I calculated the band gaps of 18 crystals of space group R-3c that contain oxygen with LDA. The program used was CP2K. The results are collected in the table. The crystal structures had been relaxed with PBEsol before these calculations. Unlike the other values, the mean atomic mass is not a result of the calculations. It is taken from the formula.

| crystal | mean atomic mass (u) | band gap (eV) |
|---|---|---|
| Sc2O3 | 27.6 | 4.105 |
| Ti2O3 | 28.7 | 0.000 |
| LaNiO3 | 49.1 | 0.000 |
| LaGaO3 | 51.3 | 3.526 |
| Cr2O3 | 30.4 | 1.324 |
| InBO3 | 34.7 | 2.754 |
| AlGaO3 | 28.9 | 2.953 |
| YAlO3 | 32.8 | 5.027 |
| ScBO3 | 20.8 | 4.148 |
| CaCO3 | 20.0 | 4.973 |
| V2O3 | 30.0 | 0.000 |
| Ga2O3 | 37.5 | 2.568 |
| YNiO3 | 39.1 | 0.000 |
| Y2O3 | 45.2 | 4.401 |
| LaAlO3 | 42.8 | 3.889 |
| MnCO3 | 23.0 | 1.762 |
| AlInO3 | 38.0 | 2.056 |
| LaCuO3 | 50.1 | 0.000 |

YAlO3 and CaCO3 have nearly the same band gap, 5.027 eV and 4.973 eV. Their mean atomic mass, however, is clearly different: 32.8 u against 20.0 u. I could not find a clear trend between the band gap and the mean atomic mass in this table.